Calculated degree of spin polarisation near the Fermi level, Fermi velocity and net spin moment per atom for crystals that contain copper

We calculate the degree of spin polarisation near the Fermi level, Fermi velocity and net spin moment per atom of 13 crystals that contain copper with r2SCAN in VASP 6.6.1 and collect the values in the table below. A relaxation with PBE provides the crystal structures used here.

```
crystal           degree of spin polarisation (%)  mean Fermi velocity (×10⁵ m/s)  net moment per atom (μB)
TiCoNiCu (P4mm)                              2.45                           3.791                      0.14
TiCoCuPt (P4mm)                              3.65                           4.097                      0.16
Al2CoCu (P-6m2)                             18.63                           4.442                      0.20
CoCuAgSn (F-43m)                            18.95                           7.802                      0.43
Co2CuRu (Cm)                                25.08                           3.207                      1.13
MnAlInCu (P4mm)                             36.96                           5.801                      0.77
CoCu (WC type)                              44.48                           5.340                      0.87
CoNiCu2 (Pmm2)                              48.51                           3.727                      0.59
CoNiCu2 (Cmmm)                              61.15                           3.378                      0.59
Ni2CuPt (P-6m2)                             61.91                           3.385                      0.46
CoNiCu (I4mm)                               62.49                           3.717                      0.82
CuRh (CsCl type)                            65.71                           4.456                      0.58
CrCuSe2 (R-3m)                              71.40                           4.318                      0.75
```

Across these crystals, the Fermi velocity does not follow the net spin moment per atom in any clear way. Of all entries, CoCuAgSn reaches the highest Fermi velocity (7.802 ×10⁵ m/s), while Co2CuRu stays at the lowest (3.207 ×10⁵ m/s).